Let us work through a set of 6 crystals of space group P1. Their band gap and effective electron mass were calculated with GPAW at the PBE level and are listed below. All crystal structures were first relaxed with r2SCAN, and the calculations were then done on those structures. Note the difference in kind here: the mean atomic mass comes from the formula alone, not from the calculations.

| crystal | band gap (eV) | electron mass (mₑ) | mean atomic mass (u) |
|---|---|---|---|
| TiSiSnO6 | 3.514 | 1.128 | 32 |
| SiGeO4 | 4.564 | 0.811 | 27 |
| Be4Se3S5 | 0.751 | 0.383 | 36 |
| YZn2InSi2N6 | 1.891 | 0.273 | 40 |
| Mg4Se3S5 | 0.324 | 0.176 | 41 |
| Zn12Te10SeS | 1.194 | 0.094 | 90 |

Now compare mean atomic mass with band gap. On the whole, the crystals with a higher mean atomic mass are the ones whose band gap is smaller. A departure from this is found for YZn2InSi2N6 and Be4Se3S5. Although the mean atomic mass of YZn2InSi2N6 is higher (40 u versus 36 u), its band gap is larger (1.891 eV versus 0.751 eV). The largest band gap in the table belongs to SiGeO4 (4.564 eV). The smallest belongs to Mg4Se3S5 (0.324 eV). As a rule, PBE underestimates band gaps compared with measurement. Some of the crystals in this list exist only on paper. Calculations of this kind do not settle whether all of them can be made.